**Point defects in crystals that contain aluminium: calculated substitution energy, maximum gap near the Fermi level and change in volume per atom**

For 7 point defects in crystals that contain aluminium, the substitution energy, maximum gap near the Fermi level and change in volume per atom were calculated with PBE+D3(BJ) in CP2K. The results are given in the following table.

```
crystal   crystal structure                                                             defect  substitution energy (eV)  max. gap near the Fermi level (eV)  change in volume (%)
Al2GaSb3               P3m1                                          P-doped, cell of 24 atoms                     -0.30                               0.242                  -2.8
GaAlAs2               P-4m2  Si-doped, +2% biaxial strain in the (001) plane, cell of 32 atoms                      1.77                               0.575                  -0.2
Al2SbAs               P-4m2                                         Ge-doped, cell of 32 atoms                      1.28                               0.375                   0.7
AlGaInP3               P3m1                                         Cd-doped, cell of 36 atoms                      1.45                               1.062                   0.9
AlCuTe2               I-42d                                         Cd-doped, cell of 32 atoms                      0.51                               1.048                   1.1
Al4AsP3                 R3m                                         Sb-doped, cell of 32 atoms                      1.18                               0.815                   1.6
CaAlF5                 C2/c                                         Pb-doped, cell of 28 atoms                      7.07                               4.399                   5.7
```

The change in volume per atom ranges from -2.8 % for P-doped Al2GaSb3 to 5.7 % for Pb-doped CaAlF5. The data indicate that maximum gap near the Fermi level and change in volume per atom tend to increase together. A larger maximum gap near the Fermi level is mostly accompanied by a larger change in volume per atom. This does not hold for Cd-doped AlGaInP3 and Sb-doped Al4AsP3. The maximum gap near the Fermi level is 1.062 eV for Cd-doped AlGaInP3 and 0.815 eV for Sb-doped Al4AsP3, whereas the change in volume per atom is 0.9 % for Cd-doped AlGaInP3 and 1.6 % for Sb-doped Al4AsP3, so that the change in volume per atom of Cd-doped AlGaInP3 is smaller.

The defects are treated as neutral, and the energies are referenced to the pure elements as the source and sink of atoms.